### Worked example: volume per atom and effective electron mass of crystals of three elements

Here we look at 15 crystals of three elements. Their volume per atom and effective electron mass, given in the table, come from calculations with PBE carried out in VASP. Only the mean atomic mass does not stem from the calculations, since the formula already determines it.

```
crystal      structure  volume per atom (Å³)  electron mass (mₑ)  mean atomic mass (u)
Cs2TeSe2        Cmc2_1                41.430                0.53                110.27
Cs2PtBr6         Fm-3m                37.520                0.70                104.48
Cs3HBr2          P-6m2                45.325                0.44                 93.26
Rb3AuO2           R-3c                26.307                1.06                 80.90
Rb2Pd3S4          Fddd                26.004                1.08                 68.72
Rb3AgO2           R-3c                26.218                0.66                 66.05
MgZnSe2           R-3m                20.155                0.21                 61.91
ZrSO            P4/nmm                13.891                0.43                 46.43
Sc2InN3           Immm                12.050                0.42                 41.13
MgZn6O7           Imm2                12.359                0.17                 37.76
SiGe5N8          F-43m                 9.937                0.39                 35.95
NaBeAs    half-Heusler                16.704                0.37                 35.64
GaBP2       I2_12_12_1                15.735                0.29                 35.62
Na2LiS3           Amm2                21.119                0.35                 24.85
ScH2F           P4/mmm                15.408                1.04                 16.49
```

Of all the crystals in the table, Cs3HBr2 has the largest volume per atom, 45.325 Å³, and SiGe5N8 the smallest, 9.937 Å³. Broadly speaking, the crystals with a larger volume per atom are also those with a higher mean atomic mass, though the link is a tendency rather than a rule. A case that runs against it is Na2LiS3, whose volume per atom of 21.119 Å³ exceeds the 13.891 Å³ of ZrSO, while its mean atomic mass of 24.85 u is lower than the value for ZrSO, 46.43 u. For the 3 crystals that contain caesium, the volume per atom averages 41.425 Å³, whereas the remaining crystals have a mean of 17.991 Å³.